### Crystals that contain silver: densities of states near the Fermi level

Using FLEUR with LDA (VWN), we calculated the densities of states near the Fermi level of 15 crystals that contain silver. The table summarises these values. Before these calculations, the structures were relaxed with a different method, PBE. We should keep in mind that the mean atomic mass comes from the formula alone, not from the calculations.

| crystal | structure | DOS within 0.2 eV of the Fermi level (states/eV per atom) | mean atomic mass (u) |
|---|---|---|---|
| Ag3Sn | Pmmn | 0.275 | 111 |
| Cu3AgPt | R3m | 0.336 | 99 |
| InAg6Sn | P4/mmm | 0.287 | 110 |
| Zr2Ag | I4/mmm | 0.639 | 97 |
| AlCu2Ag | F-43m | 0.272 | 65 |
| In3Ag7 | P3m1 | 0.349 | 110 |
| AlAg | WC type | 0.264 | 67 |
| AgOsS3 | R3c | 0.687 | 79 |
| TiCu2Ag | Heusler | 0.806 | 71 |
| Al3Co2Ag2 | Cm | 0.500 | 59 |
| Y2AgGe2 | P4/mbm | 0.512 | 86 |
| La2GaAgAu4 | R-3m | 0.521 | 155 |
| Sc2Ag2Sn | P4/mbm | 0.535 | 85 |
| Ag3Pd3Sn2 | Pmm2 | 0.423 | 110 |
| KAgBr3 | R3c | 0.331 | 77 |

For the density of states near the Fermi level, the two extremes are TiCu2Ag, at 0.806 states/eV per atom, and AlAg, at 0.264 states/eV per atom. The mean atomic mass does not follow the density of states near the Fermi level in any clear way across this table. Although Y2AgGe2 and La2GaAgAu4 share nearly the same density of states near the Fermi level, 0.512 states/eV per atom and 0.521 states/eV per atom, they differ clearly in mean atomic mass, which is 86 u for Y2AgGe2 and 155 u for La2GaAgAu4.